## Maximum gap near the Fermi level and maximum atomic spin moment of point defects in crystals that contain aluminium

Each row of the table belongs to one of 6 point defects in crystals that contain aluminium and shows its maximum gap near the Fermi level and maximum atomic spin moment, as the unnamed code calculates them with r2SCAN+D3(BJ)-ATM. PBEsol provides the relaxed crystal structures that these calculations start from.

| crystal | crystal structure | defect | max. gap near the Fermi level (eV) | max. spin moment of an atom (μB) |
|---|---|---|---|---|
| AlGa3O6 | Cm | Ga vacancy (site 3 of 3), cell of 29 atoms | 2.700 | 0.736 |
| Al4GaAsP4 | R3m | Ga-on-As antisite, cell of 70 atoms | 0.405 | 0.216 |
| AlAsN2O | Cc | Hg-doped, cell of 30 atoms | 2.628 | 0.299 |
| AlGaS3 | R3c | Ga vacancy, cell of 39 atoms | 1.960 | 0.210 |
| AlGa3SbAs2P | Cm | P interstitial, cell of 33 atoms | 0.462 | 0.216 |
| TaNbAl2O8 | Cm | Zn-doped, cell of 36 atoms | 3.607 | 0.299 |

As a rule, the maximum atomic spin moment is larger where the maximum gap near the Fermi level is larger. The Ga vacancy in AlGaS3 runs against this tendency: its maximum gap near the Fermi level is larger than that of the Ga-on-As antisite in Al4GaAsP4 (1.960 eV against 0.405 eV), yet its maximum atomic spin moment is smaller (0.210 μB against 0.216 μB). The maximum atomic spin moment ranges from 0.210 μB for the Ga vacancy in AlGaS3 to 0.736 μB for the Ga vacancy in AlGa3O6.